The maximum zone-centre phonon frequency without LO shift, volume per atom and minimum optical phonon frequency of 11 crystals that contain antimony follow. They were calculated with UPET 0.3.1, using PET-OMat-S. The mean atomic mass is taken directly from the formula.

```
crystal,structure,"max. phonon at Γ, no LO shift (cm⁻¹)",volume per atom (Å³),mean atomic mass (u),min. optical phonon at Γ (cm⁻¹)
Al2B2SbN3,P3m1,963,11.40,29.92,38.16
B2SbN,P3m1,871,12.02,39.35,-124.15
GaSbAsN,I2_12_12_1,595,20.29,70.10,-76.55
CrSb,NiAs type,248,20.51,86.88,130.84
Ga2SbP,R-3m,174,20.69,73.05,57.68
CrCoSb4,Fdd2,259,21.60,99.66,59.32
Ga2SbAs,R3m,239,26.91,84.03,49.19
Ga2In2SbAs2P,Pmm2,300,27.35,83.96,49.85
BaCaCd4Sb4,P2/m,142,31.66,111.41,40.38
Tl3SbBr6,Fm-3m,162,41.38,121.43,-43.05
BaSb2,Pa-3,204,47.56,126.95,-27.70
```

There is a negative tendency. Where the mean atomic mass is higher, the maximum zone-centre phonon frequency without LO shift is mostly lower. Compare CrCoSb4 and Ga2SbP. The mean atomic mass of CrCoSb4 is higher: 99.66 u against 73.05 u. But its maximum zone-centre phonon frequency without LO shift is higher: 259 cm⁻¹ against 174 cm⁻¹. BaSb2 and BaCaCd4Sb4 form a further exception. With 126.95 u, BaSb2 has a higher mean atomic mass than BaCaCd4Sb4 with 111.41 u. But the maximum zone-centre phonon frequency without LO shift of BaSb2 is higher: 204 cm⁻¹ for BaSb2, 142 cm⁻¹ for BaCaCd4Sb4. Al2B2SbN3 has the highest maximum zone-centre phonon frequency without LO shift in the table, 963 cm⁻¹. BaCaCd4Sb4 has the lowest maximum zone-centre phonon frequency without LO shift, 142 cm⁻¹. Split the table. The 3 crystals that contain nitrogen average 810 cm⁻¹ in maximum zone-centre phonon frequency without LO shift. The others average 216 cm⁻¹. In this table a negative frequency stands for an imaginary one. An imaginary frequency means the structure is not stable in this form.